Here we compare 11 point defects in crystals that contain phosphorus by their density of states near the Fermi level and defect formation energy. Every value comes from a PBE calculation in VASP.

| crystal | crystal structure | defect | DOS within 0.4 eV of the Fermi level (states/eV per atom) | defect formation energy (eV) |
|---|---|---|---|---|
| Ga4P3N | P-43m | Ga-on-P antisite, cell of 32 atoms | 0.1 | 1.9 |
| Ga2SbP | R3m | P-on-Ga antisite (next to 1 P and 3 Sb), cell of 28 atoms | 0.2 | 1.7 |
| CaAg2P2 | I4/mmm | Ag vacancy, cell of 24 atoms | 0.3 | −0.3 |
| Al5GaAs5P | P3m1 | P-on-Al antisite (site 2 of 5), cell of 36 atoms | 0.3 | 1.5 |
| TaP2 | I4/mmm | B interstitial, cell of 28 atoms | 0.4 | 2.8 |
| BaPtP | P2_13 | Pt-on-P antisite, cell of 24 atoms | 0.4 | 1.3 |
| Nb2AsP | Imm2 | Nb vacancy (next to 4 As and 2 P), +2% biaxial strain in the (001) plane, cell of 35 atoms | 0.4 | 3.8 |
| TiCu4As2P2 | P4/mmm | Cu vacancy, cell of 35 atoms | 0.5 | 0.0 |
| LaNi2P2 | I4/mmm | P vacancy, cell of 24 atoms | 0.5 | 2.3 |
| AlMo4P2C | P-3m1 | Mo vacancy (next to 3 C), cell of 31 atoms | 0.7 | 0.7 |
| FeCo2MoP2 | P-62m | N interstitial, cell of 37 atoms | 0.8 | 2.4 |

The Nb vacancy in Nb2AsP has the highest defect formation energy in the table, 3.8 eV, while the Ag vacancy in CaAg2P2 has the lowest, −0.3 eV. The defect formation energy and the density of states near the Fermi level show no clear relation in this table.

The defect energies apply to neutral defects and count atoms as exchanged with the pure elements.